# A survey of Young's modulus, bulk modulus and lattice parameter a in crystals of space group Cmm2

Calculations with LDA in the unnamed plane-wave code supplied the Young's modulus, bulk modulus and lattice parameter a for the 6 crystals of space group Cmm2 listed here.

| crystal | Young's modulus (GPa) | bulk modulus (GPa) | a (Å) |
|---|---|---|---|
| ZnCd3Te2Se2 | 48.5 | 53.9 | 8.6088 |
| Ga2In2SbP3 | 91.4 | 69.3 | 8.1005 |
| ZrSiGe2O8 | 336.1 | 252.0 | 6.2009 |
| WSiGe2O8 | 345.3 | 216.3 | 6.1226 |
| SiGe2SnO8 | 350.2 | 253.1 | 6.1793 |
| HfSiGe2O8 | 350.2 | 256.6 | 6.2006 |

Among these crystals, ZnCd3Te2Se2 has the largest lattice parameter a, at 8.6088 Å, and WSiGe2O8 the smallest, at 6.1226 Å. As a rule, though not without exceptions, the Young's modulus falls as the lattice parameter a rises. The tendency does not hold everywhere. For HfSiGe2O8, the lattice parameter a is 6.2006 Å, above the 6.1226 Å of WSiGe2O8, but the Young's modulus of HfSiGe2O8, 350.2 GPa, is higher than that of WSiGe2O8, 345.3 GPa.